Crystals that contain indium: band gap and effective hole mass

Calculations with LDA in SIESTA 5.4.2 provided the band gap and effective hole mass of 13 crystals that contain indium, which are summarized in the table below. The crystal structures used here had been relaxed beforehand with PBEsol. The mean atomic mass listed in the table is not a calculated result. It follows directly from the chemical formula. As is usual for LDA, the calculated band gaps are likely smaller than measured ones.

```
crystal,band gap (eV),mean atomic mass (u),hole mass (mₑ)
Al2GaIn2As5 (Cm),0.546,72.79,0.1
Ga2In3AsP4 (Imm2),0.535,68.27,0.1
Al2InAs2P (I-4m2),1.205,58.27,0.2
Al3GaInAs2P3 (Pm),0.960,50.83,0.3
Y2InN3 (C2/m),1.459,55.78,0.5
Al5Ga2InN8 (Cm),2.897,31.33,0.6
Sc3Al2InN6 (Cm),1.085,32.31,0.6
Sc2GaInS6 (Cm),1.296,46.68,0.7
ScAlInN3 (I4mm),0.738,38.13,0.7
Ca2YInSe5 (Cmc2_1),1.268,75.42,0.7
AlGa2InO6 (R3),2.616,37.72,1.7
Al3InO6 (R3),3.643,29.18,2.2
InBiC3N6 (R3c),2.516,40.35,2.4
```

Crystals that contain arsenic, of which there are 4, show a mean effective hole mass of 0.2 mₑ, while the other crystals average 1.1 mₑ. There is a general tendency for the band gap to be larger in crystals whose effective hole mass is larger. An exception is found in ScAlInN3 and Y2InN3. The effective hole mass is 0.7 mₑ for ScAlInN3 and 0.5 mₑ for Y2InN3, so ScAlInN3 has the larger effective hole mass, while its band gap, 0.738 eV, is smaller than that of Y2InN3, 1.459 eV.